This entry lists 8 crystals of space group P-1 together with their lattice parameter a, lattice parameter b and band gap, which I obtained from optB88-vdW calculations in SIESTA 5.4.2.

```
crystal     a (Å)  b (Å)  band gap (eV)
HfTaW2O8    4.947   5.75          0.000
HfTa2WO8    4.895   5.74          0.000
ZrHf2TiO8   4.814   5.75          2.431
ZrHfTi2O8   4.771   5.65          2.100
AuO2F6      4.750   4.96          0.000
ZrTiSiSnO8  4.672   5.54          1.622
H3C4S2NO    4.567   5.59          0.864
H3Se2C4NO   4.560   6.05          0.544
```

There is no clear tendency linking the lattice parameter b to the lattice parameter a among these crystals. H3Se2C4NO has the largest lattice parameter b in the table, 6.05 Å, and AuO2F6 the smallest, 4.96 Å.